Calculated density of states near the Fermi level and mean nearest-neighbour distance of films with (101) faces that contain germanium

The table below gives the density of states near the Fermi level and mean nearest-neighbour distance for 6 films with (101) faces that contain germanium, all of them calculated with PBE in CP2K.

```
crystal        crystal structure                    film  DOS within 0.2 eV of the Fermi level (states/eV per atom)  mean nearest-neighbour distance (Å)
Hf3AlGe2(101)                  –  8 Å, Al at the surface                                                        0.4                                2.709
WGe2(101)                 I4/mmm                   9.3 Å                                                        0.4                                2.664
W3Si4Ge2(101)                  –  9 Å, Ge at the surface                                                        0.4                                2.585
Hf3ZnGe2(101)                  –  8 Å, Zn at the surface                                                        0.6                                2.711
Hf2Ge(101)                     –  8 Å, Hf at the surface                                                        0.7                                2.753
LiHf3Ge2(101)                  –  8 Å, Li at the surface                                                        0.8                                2.714
```

I find a clear difference in density of states near the Fermi level between Hf3AlGe2(101) and Hf3ZnGe2(101), 0.4 states/eV per atom against 0.6 states/eV per atom, even though their mean nearest-neighbour distances are close at 2.709 Å and 2.711 Å. On the whole, the density of states near the Fermi level rises with the mean nearest-neighbour distance: where the mean nearest-neighbour distance is larger, the density of states near the Fermi level is mostly higher too. This does not hold for Hf2Ge(101) and LiHf3Ge2(101). Although Hf2Ge(101) has the larger mean nearest-neighbour distance (2.753 Å against 2.714 Å), its density of states near the Fermi level (0.7 states/eV per atom) is lower than that of LiHf3Ge2(101) (0.8 states/eV per atom).